Maximum shift of a host atom and maximum atomic spin moment of scandium vacancies

We calculated the maximum shift of a host atom and maximum atomic spin moment for 6 scandium vacancies, using PBE in GPAW, and collected the results in the table that follows.

```
crystal   crystal structure                        defect  max. shift of a host atom (Å)  max. spin moment of an atom (μB)
ScN               rock salt  Sc vacancy, cell of 31 atoms                          0.127                              0.04
ScAlCS                 Pmm2  Sc vacancy, cell of 31 atoms                          0.434                              0.13
ScAlN2                P-4m2  Sc vacancy, cell of 31 atoms                          0.235                              0.22
NaScO2                 R-3m  Sc vacancy, cell of 27 atoms                          0.226                              0.22
ScTaO4                 Cmmm  Sc vacancy, cell of 23 atoms                          0.507                              0.41
Sc2MnSe4             spinel  Sc vacancy, cell of 27 atoms                          0.109                              4.01
```

If you try to line up the maximum atomic spin moments against the maximum shifts of a host atom, no clear pattern comes out for these crystals. If you run down the column, the Sc vacancy in Sc2MnSe4 has the largest maximum atomic spin moment at 4.01 μB, and the Sc vacancy in ScN has the smallest at 0.04 μB.